### Mean nearest-neighbour distance and surface energy across films that contain potassium

For 10 films that contain potassium, I give the mean nearest-neighbour distance and surface energy below. These are calculated values, obtained with PET-OMat-S as implemented in UPET.

```
crystal         crystal structure    film  mean nearest-neighbour distance (Å)  surface energy (J/m²)
KIO4(001)                  I4_1/a  13.0 Å                                1.977                   0.14
KBiO3(11-20)                 R-3c   6.0 Å                                2.203                   0.47
KLi2PS4(100)                I-42m  13.0 Å                                2.300                   0.23
KMnS2(001)                   C2/c   9.7 Å                                2.437                   0.52
K4HgP2(11-20)                R-3m  14.0 Å                                2.885                   0.26
KInTe2(101)                I4/mcm  11.4 Å                                2.982                   0.26
CsK3Cl4(11-20)               R-3m  11.6 Å                                3.159                   0.21
KMgBi(100)                 P4/nmm  12.2 Å                                3.179                   0.35
KNaTe(001)                   Pnma  18.8 Å                                3.230                   0.26
KBr(001)                rock salt  16.8 Å                                3.337                   0.10
```

I find the largest mean nearest-neighbour distance for KBr(001) (3.337 Å) and the smallest for KIO4(001) (1.977 Å). I find no clear link between the surface energy and the mean nearest-neighbour distance for these crystals.